Effective hole mass and volume per atom for a set of crystals that contain gallium

Below, 9 crystals that contain gallium are listed together with their effective hole mass and volume per atom. All values were computed in the unnamed code with PBE.

```
crystal,structure,hole mass (mₑ),volume per atom (Å³)
Al2GaAs3,Cm,0.21,23.557
Mg6Al3GaO12,Cm,2.39,10.962
GaIn5P6,Cm,0.11,25.443
Al2Ga2SbAs3,Fmm2,0.11,25.115
ScGa3In2N6,Cm,0.46,13.603
AlGa3In3BN8,Cm,0.32,12.437
Al3Ga2InAs6,P1,0.16,24.466
Al2GaInAsP3,Cm,0.21,22.814
Al2Ga3In3N8,Cm,0.40,13.016
```

A larger volume per atom is, for most entries, accompanied by a smaller effective hole mass. ScGa3In2N6 and AlGa3In3BN8 run counter to this tendency. With 13.603 Å³, ScGa3In2N6 has a larger volume per atom than AlGa3In3BN8 with 12.437 Å³, but a larger effective hole mass: 0.46 mₑ compared with 0.32 mₑ. Among the entries, 3 crystals contain nitrogen. Their mean volume per atom is 13.019 Å³, against 22.059 Å³ for the rest of the table. No crystal in the table exceeds the volume per atom of GaIn5P6 (25.443 Å³), and none falls below that of Mg6Al3GaO12 (10.962 Å³).